The following table gives 12 crystals that contain boron together with their band gaps, as obtained from PBE0 calculations run in PySCF. The structures themselves come from an earlier relaxation with PBEsol, not from the method used for the properties. The column with the mean atomic mass follows from the formula alone, not from the calculations.

| crystal | band gap (eV) | mean atomic mass (u) |
|---|---|---|
| AlB2SbP2 (P3m1) | 1.73 | 38.72 |
| BSb (wurtzite) | 2.03 | 66.28 |
| AlBAs2 (P-4m2) | 2.11 | 46.91 |
| B2SbAs (P-4m2) | 2.12 | 54.58 |
| ScAlBN3 (P3m1) | 2.19 | 20.79 |
| BAs (wurtzite) | 2.49 | 42.87 |
| BP (wurtzite) | 2.52 | 20.89 |
| InBN2 (P3m1) | 2.65 | 38.41 |
| InBN2 (P-4m2) | 2.76 | 38.41 |
| ScB3N4 (P3m1) | 3.38 | 16.68 |
| GaBN2 (P3m1) | 5.50 | 27.14 |
| BN (wurtzite) | 7.33 | 12.41 |

The band gap is largest for BN (7.33 eV) and smallest for AlB2SbP2 (1.73 eV). A larger band gap and a lower mean atomic mass tend to go together in these crystals, even if not every crystal fits the pattern. One exception is worth pointing out: InBN2 (P-4m2) has a larger band gap than ScAlBN3 (2.76 eV against 2.19 eV), but its mean atomic mass is higher, 38.41 u compared with 20.79 u. Comparing B2SbAs with AlB2SbP2 gives another counterexample. The band gap of B2SbAs, at 2.12 eV, is larger than the 1.73 eV of AlB2SbP2, whereas its mean atomic mass, at 54.58 u, is higher than the 38.72 u found for AlB2SbP2.